We calculate the formation energy and maximum atomic spin moment of 14 crystals that contain germanium with PBEsol, running VASP, and collect the results in this table.

\begin{tabular}{lrrr}
\hline
crystal & structure & formation energy (eV/atom) & max. spin moment of an atom (μB) \\
\hline
ZrTi2NbGe4O16 & I222 & -2.377 & 0.1 \\
MnGeO3 & R-3 & -1.634 & 4.4 \\
GdCo2Ge2 & I4/mmm & -0.675 & 6.8 \\
Ti3V3Si2Ge & P-6 & -0.623 & 0.4 \\
EuNiGe3 & I4mm & -0.620 & 6.5 \\
Fe3Co6Si2Ge & P-3m1 & -0.331 & 2.7 \\
YTa3Mn3Ge6 & P6mm & -0.316 & 2.1 \\
Mn3Ga2Co6Ge & P-3m1 & -0.269 & 2.8 \\
Co5Ni3Ge4 & Pmm2 & -0.239 & 0.2 \\
MgMnGe & P4/nmm & -0.222 & 2.0 \\
MgMn6Ge5Sn & P-6m2 & -0.164 & 2.0 \\
MnAg2GeS4 & I-42m & -0.156 & 4.2 \\
Co2NiGe & Heusler & -0.146 & 0.9 \\
Tl2FeGeTe4 & I-42m & -0.060 & 3.1 \\
\hline
\end{tabular}

The maximum atomic spin moment ranges from 0.1 μB for ZrTi2NbGe4O16 to 6.8 μB for GdCo2Ge2. Across these crystals, the maximum atomic spin moment and the formation energy do not relate in any obvious pattern.